This entry lists 14 crystals of three elements together with their Poisson's ratio, isotopically pure lattice thermal conductivity at 300 K and Grüneisen parameter, which I obtained from PBEsol calculations in VASP.

| crystal | structure | Poisson's ratio | lattice thermal conductivity at 300 K, single isotopes (W/(m K)) | Grüneisen parameter at 300 K |
|---|---|---|---|---|
| CdHgS2 | P-4m2 | 0.38 | 2 | 0.368 |
| Al6P5N | P31m | 0.29 | 43 | 0.472 |
| MgCd2Te3 | I-4m2 | 0.35 | 5 | 0.497 |
| AlPSe4 | I-4 | 0.23 | 2 | 0.573 |
| InAlSb2 | R3m | 0.28 | 13 | 0.580 |
| ZnCd2S3 | I-4m2 | 0.36 | 11 | 0.595 |
| GaInP2 | P3m1 | 0.27 | 43 | 0.618 |
| YVO4 | I4_1/amd | 0.34 | 8 | 0.665 |
| GaAlAs2 | R3m | 0.26 | 35 | 0.683 |
| MgZn3S4 | P-43m | 0.33 | 22 | 0.693 |
| LuPO4 | I4_1/amd | 0.30 | 15 | 0.859 |
| BaSiF6 | R-3m | 0.30 | 3 | 1.410 |
| RbLaO2 | R-3m | 0.28 | 5 | 1.450 |
| MgPb2Se3 | P-3m1 | 0.28 | 1 | 1.949 |

As far as I can tell, the Poisson's ratio and the isotopically pure lattice thermal conductivity at 300 K vary independently in this table.